## Crystals of three elements, calculated transverse speed of sound, volume per atom and band gap

For 9 crystals of three elements, transverse speed of sound, volume per atom and band gap were calculated with PBEsol+U using VASP and are tabulated below.

```json
[
  {"crystal": "Cd2SeO (P-4m2)", "transverse speed of sound (km/s)": 1.5, "volume per atom (Å³)": 21.1, "band gap (eV)": 0.00},
  {"crystal": "HgZnTe2 (P-4m2)", "transverse speed of sound (km/s)": 1.6, "volume per atom (Å³)": 30.9, "band gap (eV)": 0.18},
  {"crystal": "Zn2TeSe (P3m1)", "transverse speed of sound (km/s)": 2.1, "volume per atom (Å³)": 24.4, "band gap (eV)": 0.80},
  {"crystal": "ScNiBi (half-Heusler)", "transverse speed of sound (km/s)": 2.5, "volume per atom (Å³)": 19.1, "band gap (eV)": 0.00},
  {"crystal": "FeSbI (Pmn2_1)", "transverse speed of sound (km/s)": 2.7, "volume per atom (Å³)": 21.5, "band gap (eV)": 0.27},
  {"crystal": "FeAsI (Pmn2_1)", "transverse speed of sound (km/s)": 2.9, "volume per atom (Å³)": 19.0, "band gap (eV)": 0.62},
  {"crystal": "HfPbO3 (cubic perovskite)", "transverse speed of sound (km/s)": 3.0, "volume per atom (Å³)": 13.8, "band gap (eV)": 2.38},
  {"crystal": "ScNiSb (half-Heusler)", "transverse speed of sound (km/s)": 3.2, "volume per atom (Å³)": 17.9, "band gap (eV)": 0.00},
  {"crystal": "ScNiP (half-Heusler)", "transverse speed of sound (km/s)": 3.8, "volume per atom (Å³)": 14.4, "band gap (eV)": 0.30}
]
```

A larger volume per atom tends to go with a lower transverse speed of sound, with some exceptions. The trend does not hold for Zn2TeSe and Cd2SeO. Zn2TeSe has the larger volume per atom, 24.4 Å³ against 21.1 Å³, but its transverse speed of sound is higher, 2.1 km/s against 1.5 km/s.